For this exercise we took 11 crystals that contain oxygen and calculated their density, volume per atom and minimum direct gap with PBEsol, using SIESTA 5.4.2. The results are in the table. The column with the mean atomic mass was taken from the formulas, not from the calculations.

```
crystal    structure  density (g/cm³)  volume per atom (Å³)  mean atomic mass (u)  minimum direct gap (eV)
SiO2              C2             1.98                 16.81                    20                      6.1
Ta2ZnO6         C2/m             7.96                 12.13                    58                      4.0
ZrHfTi2O8         Cm             5.35                 12.77                    41                      3.0
ZrTiO4            Pc             5.18                 10.85                    34                      2.9
RbNbO3          Amm2             5.61                 13.40                    45                      2.7
TiO2        P4_2/nmc             4.58                  9.64                    27                      2.4
ScAl2InO6       Imm2             5.25                  9.79                    31                      2.3
Li8PtO6          R-3             4.50                  8.52                    23                      2.1
BaCaTi2O6     P4/mmm             5.12                 11.98                    37                      2.1
BaCaTi2O6      Fm-3m             5.11                 11.98                    37                      1.8
MgZn2O3       P6_3mc             4.70                 11.94                    34                      1.5
```

The density was highest for Ta2ZnO6 at 7.96 g/cm³ and lowest for SiO2 at 1.98 g/cm³. When we sorted the crystals by mean atomic mass, the density mostly rose along with it: where the mean atomic mass was higher, the density was usually higher too. Not all crystals followed this. Compared with ScAl2InO6, BaCaTi2O6 (Fm-3m) had a higher mean atomic mass, 37 u against 31 u, and still a lower density, 5.11 g/cm³ against 5.25 g/cm³.